### Calculated Poisson's ratio and Debye temperature for crystals of space group Imm2

We used tblite 0.8.0 with GFN1-xTB to calculate the Poisson's ratio and Debye temperature of 7 crystals of space group Imm2. The table shows what came out.

```
crystal    Poisson's ratio  elastic Debye temperature (K)
B3AsP2              0.1729                          838.4
Al5AsP4             0.2762                          448.5
Al3AsP2             0.2823                          423.7
Ga3AsP2             0.2715                          337.6
Ga2InAs2P           0.3044                          277.7
In3AsP2             0.3468                          231.5
SiSn                0.3641                          229.0
```

The Poisson's ratio ranges from 0.1729 for B3AsP2 up to 0.3641 for SiSn. When we compare the Debye temperature with the Poisson's ratio, we see that a higher Debye temperature usually comes with a lower Poisson's ratio.

Al5AsP4 and Ga3AsP2 depart from this pattern. The Debye temperature is higher for Al5AsP4 (448.5 K) than for Ga3AsP2 (337.6 K), yet the Poisson's ratio of Al5AsP4, at 0.2762, is higher than the 0.2715 found for Ga3AsP2. In B3AsP2 0.1729, Al3AsP2 0.2823, Ga3AsP2 0.2715, In3AsP2 0.3468, only one element is replaced, each time by the one below it in the same group, yet the Poisson's ratio shows no steady trend.